# Calculated minimum direct gaps for crystals that contain carbon

Here are 7 crystals that contain carbon with their minimum direct gaps. The values come from GAM calculations run in VASP. Structural relaxation was done separately, with HSE06+D3, before any of these values were calculated. The mean atomic mass doesn't come out of the calculations at all. It is fixed by the formula.

| crystal | structure | minimum direct gap (eV) | mean atomic mass (u) |
|---|---|---|---|
| SiH9C3Cl | P2_1/m | 5.7 | 8 |
| GeH9C3Cl | P2_1/m | 5.3 | 11 |
| SnH9C3Cl | P2_1/m | 4.6 | 14 |
| H2C10SO2F4 | P-1 | 3.0 | 14 |
| H2SeC10O2F4 | P-1 | 2.8 | 16 |
| TeH2C10O2F4 | P-1 | 2.5 | 19 |
| RuC3Br2O3 | C2/m | 2.3 | 38 |

The mean atomic mass and the minimum direct gap tend to move in opposite directions here. Where the mean atomic mass is higher, the minimum direct gap is usually smaller. The 3 crystals that contain chlorine have a mean minimum direct gap of 5.2 eV. The rest come to 2.6 eV.